Results for crystals that contain oxygen: shear modulus and elastic constant C11

Calculated values of shear modulus and elastic constant C11 for 10 crystals that contain oxygen are given below. All runs used PBEsol+U in SIESTA.

| crystal | shear modulus (GPa) | C11 (GPa) |
|---|---|---|
| Li2MoSnO6 (R-3) | 79.57 | 246 |
| GaIn2Cu3O6 (P-3m1) | 34.31 | 174 |
| SrTiO3 (cubic perovskite) | 117.46 | 339 |
| MgO (rock salt) | 126.69 | 290 |
| CaTiO3 (cubic perovskite) | 109.47 | 356 |
| SnO (rock salt) | 30.17 | 144 |
| NiO (R-3m) | 116.49 | 369 |
| ZrGeO4 (I-4m2) | 49.40 | 298 |
| GaInCu2O4 (P-3m1) | 34.76 | 185 |
| ScIn2Cu3O6 (P-3m1) | 34.86 | 184 |

The shear modulus ranged from 30.17 GPa for SnO up to 126.69 GPa for MgO. The table showed a tendency for the shear modulus to be higher in crystals whose elastic constant C11 was higher.

CaTiO3 and MgO were one exception. Although CaTiO3 had the higher elastic constant C11 (356 GPa, against 290 GPa for MgO), its shear modulus of 109.47 GPa was lower than the 126.69 GPa of MgO. Mean shear modulus: 34.64 GPa for the 3 crystals that contain indium, 89.89 GPa for the others.